## Table of band gaps for crystals of space group P-4m2 that contain sulfur

For 8 crystals of space group P-4m2 that contain sulfur, the band gaps were calculated with PBE using VASP and are given below. The mean atomic mass is derived from the composition and does not depend on the calculations.

| crystal | mean atomic mass (u) | band gap (eV) |
|---|---|---|
| Mg3CdS4 | 39 | 2.53 |
| MgCd2S3 | 58 | 0.63 |
| ZnCd5S6 | 68 | 1.12 |
| ZnCdSe4S2 | 70 | 0.00 |
| In2S | 87 | 0.00 |
| Cd4Se3S | 90 | 0.59 |
| TlAgS2 | 94 | 0.00 |
| Hf2WS2 | 121 | 0.00 |

Of the crystals in the table, 5 contain cadmium. Their mean band gap is 0.97 eV, while the others average 0.00 eV. The mean atomic mass and the band gap tend to run in opposite directions: a higher mean atomic mass usually comes with a smaller band gap. Cd4Se3S does not follow this tendency: its mean atomic mass is higher than that of ZnCdSe4S2 (90 u compared with 70 u), yet its band gap is larger (0.59 eV compared with 0.00 eV).